The table lists the net spin moment per atom and mean nearest-neighbour distance of 8 films with (110) faces, calculated with PBEsol in VASP.

| crystal | crystal structure | film | net moment per atom (μB) | mean nearest-neighbour distance (Å) |
|---|---|---|---|---|
| Ti6Zn2HgSn3(110) | – | 7 Å, Zn at the surface | 0.270 | 2.783 |
| Al2CoIr(110) | P4/mmm | 4.1 Å | 0.228 | 2.460 |
| NiCu(110) | CsCl type | 9.8 Å | 0.133 | 2.396 |
| GdN(110) | rock salt | 8.7 Å | 3.499 | 2.332 |
| Fe3Ni2(110) | C2/m | 3.8 Å | 1.976 | 2.298 |
| VNiSi(110) | half-Heusler | 5.7 Å | 0.087 | 2.293 |
| MnCoNi2B2(110) | Fmm2 | 7.2 Å | 0.583 | 2.017 |
| FeCoNi2B2(110) | Fmm2 | 3.6 Å | 0.667 | 1.941 |

No clear relation between net spin moment per atom and mean nearest-neighbour distance appears in this table. No crystal in the table exceeds GdN(110) in net spin moment per atom (3.499 μB), and none falls below VNiSi(110) (0.087 μB).